The table covers 13 films with (100) faces. Their electron affinity, minimum direct gap and ionisation energy were not measured but calculated, using HSE06@PBE as implemented in GPAW. The structures used here had first been relaxed with PBE.

| crystal | crystal structure | film | electron affinity (eV) | minimum direct gap (eV) | ionisation energy (eV) |
|---|---|---|---|---|---|
| ZnSnO3(100) | C2/m | 6.3 Å | 5.4 | 2.210 | 7.62 |
| Al2GaInN4(100) | I-4 | 4.6 Å | 4.0 | 1.453 | 5.38 |
| Al2GaAsN2(100) | P2_1 | 5.2 Å | 3.9 | 2.551 | 6.14 |
| SiGeO4(100) | P2_1 | 8.8 Å | 3.8 | 6.030 | 9.76 |
| AlGa2SbP2(100) | I-4m2 | 8.1 Å | 3.8 | 1.461 | 5.10 |
| Al2Ga3AsP4(100) | Imm2 | 3.9 Å | 3.4 | 2.729 | 6.17 |
| MgZn2SeS2(100) | I-4m2 | 8.0 Å | 3.4 | 3.309 | 6.73 |
| LiBeP(100) | P4/nmm | 5.4 Å | 3.4 | 1.597 | 4.89 |
| Mg5CdO6(100) | C2/m | 13.9 Å | 3.1 | 2.547 | 5.61 |
| SrAgSeF(100) | P4/nmm | 10.5 Å | 2.9 | 1.561 | 4.46 |
| Mg2ZnO3(100) | C2/m | 6.4 Å | 2.6 | 4.072 | 6.56 |
| YZnAsO(100) | P4/nmm | 7.9 Å | 2.5 | 1.604 | 4.09 |
| Rb2S3(100) | Cmc2_1 | 7.6 Å | 2.4 | 2.686 | 5.04 |

The minimum direct gap ranged from 1.453 eV for Al2GaInN4(100) to 6.030 eV for SiGeO4(100). In most pairs of crystals, the one with the larger minimum direct gap also had the higher ionisation energy. YZnAsO(100) and Al2GaInN4(100) did not fit this. The minimum direct gap of YZnAsO(100) was larger (1.604 eV against 1.453 eV), but its ionisation energy, 4.09 eV, was lower than the 5.38 eV of Al2GaInN4(100).